Data brief: defect formation energy, density of states near the Fermi level, outward shift of the neighbours and maximum shift of a host atom of point defects in crystals that contain iridium

The table lists defect formation energy, density of states near the Fermi level, outward shift of the neighbours and maximum shift of a host atom for 7 point defects in crystals that contain iridium. All values were calculated with PBEsol in VASP.

| crystal | crystal structure | defect | defect formation energy (eV) | DOS within 0.4 eV of the Fermi level (states/eV per atom) | mean outward shift of neighbours (Å) | max. shift of a host atom (Å) |
|---|---|---|---|---|---|---|
| PdPtIr2Si4 | Pm | Pt vacancy, cell of 31 atoms | 2.55 | 0.18 | -0.074 | 0.25 |
| Ti3Ir3Si2Ge | P-6 | Ir-on-Si antisite (next to 6 Ir and 3 Ti), cell of 27 atoms | 1.66 | 0.59 | 0.039 | 0.46 |
| RhIr3 | I4/mmm | Rh-on-Ir antisite (site 1 of 2), cell of 32 atoms | -0.09 | 1.03 | 0.002 | 0.00 |
| YIr2Si2 | P4/nmm | Si vacancy (5-fold site), cell of 29 atoms | 4.05 | 0.51 | -0.231 | 0.59 |
| Ir | fcc | Ir vacancy, cell of 26 atoms | 2.38 | 0.99 | -0.029 | 0.03 |
| Ba2IrO4 | I4/mmm | Ir vacancy, cell of 34 atoms | 0.59 | 0.56 | 0.215 | 0.34 |
| PtIrSi2 | P2_1/m | Si-on-Ir antisite, cell of 32 atoms | 2.91 | 0.18 | -0.006 | 0.22 |

The trend is negative. A larger outward shift of the neighbours usually comes with a lower defect formation energy. The Ir-on-Si antisite in Ti3Ir3Si2Ge and the Rh-on-Ir antisite in RhIr3 form an exception. The Ir-on-Si antisite in Ti3Ir3Si2Ge has a larger outward shift of the neighbours (0.039 Å against 0.002 Å). Its defect formation energy is higher all the same (1.66 eV against -0.09 eV). At the top of the outward shift of the neighbours range is the Ir vacancy in Ba2IrO4, with 0.215 Å. At the bottom is the Si vacancy in YIr2Si2, with -0.231 Å.

Each defect is neutral. Its energy counts atoms as exchanged with the pure elements.